# Calculated density of states near the Fermi level and work function for films that contain zirconium

Below are density of states near the Fermi level and work function for 8 films that contain zirconium. They come from calculations with PW91, carried out in VASP 6.6.1. These calculations start from structures relaxed earlier with PBE.

| crystal | crystal structure | film | DOS within 0.2 eV of the Fermi level (states/eV per atom) | work function (eV) |
|---|---|---|---|---|
| ZrN(110) | rock salt | 11.4 Å | 0.426 | 2.8 |
| ZrNiSi2(010) | Pmn2_1 | 17.2 Å | 0.449 | 3.3 |
| ZrTaC2(110) | P4/mmm | 9.2 Å | 0.230 | 3.5 |
| ZrBrCl(100) | P4/nmm | 11.6 Å | 0.898 | 3.9 |
| ZrHf2C3(10-10) | P-3m1 | 11.4 Å | 0.501 | 3.9 |
| ZrHfSi2(010) | Pmc2_1 | 15.9 Å | 0.577 | 3.9 |
| Zr2Hf3Ni5(001) | – | 10 Å, Zr at the surface | 0.827 | 4.0 |
| Zr3Ti2C5(010) | C2/m | 9.2 Å | 0.176 | 4.0 |

Density of states near the Fermi level and work function do not appear to be connected in any clear way here. The 3 crystals that contain carbon have a mean density of states near the Fermi level of 0.302 states/eV per atom, the others one of 0.635 states/eV per atom.